## Mean nearest-neighbour distance, density and formation energy computed for crystals that contain arsenic

Calculated mean nearest-neighbour distance, density and formation energy of 7 crystals that contain arsenic (SevenNet-0+D3(BJ), SevenNet). Unlike the other columns, the mean atomic mass is taken from the formula.

| crystal | mean atomic mass (u) | mean nearest-neighbour distance (Å) | density (g/cm³) | formation energy (eV/atom) |
|---|---|---|---|---|
| GaAsO4 (P3_121) | 35 | 1.74 | 4.174 | -1.5367 |
| NbAsO5 (Pnma) | 35 | 1.76 | 3.606 | -1.8663 |
| TaNbAs2O10 (Pmc2_1) | 42 | 1.76 | 4.278 | -1.9602 |
| SbAsO4 (P2_1/m) | 43 | 1.77 | 4.849 | -1.3265 |
| AlAs (zinc blende) | 51 | 2.45 | 3.720 | -0.4336 |
| Ga3InAs4 (Cm) | 78 | 2.48 | 5.338 | -0.2634 |
| AuBiAsBr (R3m) | 140 | 2.61 | 7.506 | -0.0297 |

The formation energy is highest for AuBiAsBr (-0.0297 eV/atom) and lowest for TaNbAs2O10 (-1.9602 eV/atom). Crystals with a higher formation energy mostly have a larger mean nearest-neighbour distance.

Compared with TaNbAs2O10, GaAsO4 has the higher formation energy (-1.5367 eV/atom against -1.9602 eV/atom), yet its mean nearest-neighbour distance of 1.74 Å is smaller than the 1.76 Å of TaNbAs2O10. Mean formation energy: -1.6724 eV/atom for the 4 crystals that contain oxygen, -0.2422 eV/atom for the rest.